Calculated minimum direct gaps for crystals that contain silicon

r2SCAN+rVV10 calculations in VASP 6.6.1 gave the minimum direct gaps listed here for 8 crystals that contain silicon. Before these calculations, the crystal structures had been relaxed with PBE+D3(BJ). The mean atomic mass column is derived from the formula, not computed.

| crystal | structure | minimum direct gap (eV) | mean atomic mass (u) |
|---|---|---|---|
| Si3As2O9 | P6_3/m | 5.495 | 27 |
| SiPbP2 | R3m | 1.310 | 74 |
| SiS2 | Ibam | 3.355 | 31 |
| Si2CO2 | I-4m2 | 3.276 | 20 |
| SiSn3S8 | C2/m | 1.526 | 53 |
| Cu2SiP2Cl2 | Fmm2 | 0.933 | 41 |
| SiC3 | Pmm2 | 1.268 | 16 |
| SiSeS | P3m1 | 1.770 | 46 |

In this table, mean atomic mass and minimum direct gap show no clear relation. The minimum direct gap ranges from 0.933 eV for Cu2SiP2Cl2 to 5.495 eV for Si3As2O9.